We calculated the elastic constant C44 and volume per atom of 17 elemental crystals with r2SCAN, using the unnamed plane-wave code. The results are collected in the table.

<table>
<tr><th>crystal</th><th>C44 (GPa)</th><th>volume per atom (Å³)</th></tr>
<tr><td>Sn (fcc)</td><td>13.92</td><td>27.41</td></tr>
<tr><td>In (fcc)</td><td>7.03</td><td>26.35</td></tr>
<tr><td>Sc (fcc)</td><td>30.88</td><td>25.12</td></tr>
<tr><td>Zr (hcp)</td><td>33.53</td><td>23.50</td></tr>
<tr><td>Zr (fcc)</td><td>50.79</td><td>23.31</td></tr>
<tr><td>Ge (P6_3/mmc)</td><td>44.64</td><td>22.81</td></tr>
<tr><td>Mg (I4/mmm)</td><td>35.07</td><td>22.53</td></tr>
<tr><td>Si (I4/mmm)</td><td>55.21</td><td>21.28</td></tr>
<tr><td>Li (fcc)</td><td>10.87</td><td>21.02</td></tr>
<tr><td>Ga (fcc)</td><td>4.93</td><td>17.85</td></tr>
<tr><td>Ag (fcc)</td><td>45.16</td><td>17.29</td></tr>
<tr><td>Al (hcp)</td><td>20.19</td><td>16.03</td></tr>
<tr><td>Re (fcc)</td><td>244.44</td><td>14.76</td></tr>
<tr><td>Tc (fcc)</td><td>180.71</td><td>14.29</td></tr>
<tr><td>Ru (bcc)</td><td>183.89</td><td>13.93</td></tr>
<tr><td>Cu (bcc)</td><td>113.16</td><td>11.47</td></tr>
<tr><td>C (I4/mmm)</td><td>472.32</td><td>5.96</td></tr>
</table>

Of the crystals in the table, Sn has the largest volume per atom (27.41 Å³) and C the smallest (5.96 Å³). If one sorts the crystals by elastic constant C44, the volume per atom mostly moves the other way: a higher elastic constant C44 tends to come with a smaller volume per atom. The tendency does not hold for Zr (hcp) and Ga. With 33.53 GPa against 4.93 GPa, Zr (hcp) has the higher elastic constant C44, but with 23.50 Å³ against 17.85 Å³, its volume per atom is larger.